# Work function and net spin moment per atom of films that contain iron from calculation

Calculations with PBE in VASP supply the work function and net spin moment per atom of the 10 films that contain iron gathered in the following table.

```
crystal         crystal structure                    film  work function (eV)  net moment per atom (μB)
Fe3Co(010)                      –  8 Å, Co at the surface                4.80                      2.41
Mn2FeSn(100)                 Ama2                   4.3 Å                4.36                      2.33
FeCo(11-20)                  R-3m                   7.6 Å                4.07                      2.15
Fe3Co2Pt(010)                Cmmm                   5.8 Å                4.62                      2.15
Fe3Ni2(100)                  C2/m                   5.8 Å                4.58                      1.90
AlFe2Co3(110)              P4/mmm                   8.1 Å                4.75                      1.59
FeNi2Pt(11-20)              P-6m2                   5.3 Å                4.64                      1.15
FePt2Mo(100)                    –  9 Å, Fe at the surface                4.78                      0.74
FeH4Cl2O2(110)               C2/m                   5.8 Å                4.12                      0.44
MgFeB4(11-20)              P6/mmm                   6.0 Å                4.44                      0.11
```

Of the crystals listed, Fe3Co(010) has the largest work function, 4.80 eV, and FeCo(11-20) the smallest, 4.07 eV. Across these crystals, the work function does not follow the net spin moment per atom in any evident way. Averaged over the 3 crystals that contain platinum, the work function comes to 4.68 eV, while the others average 4.45 eV.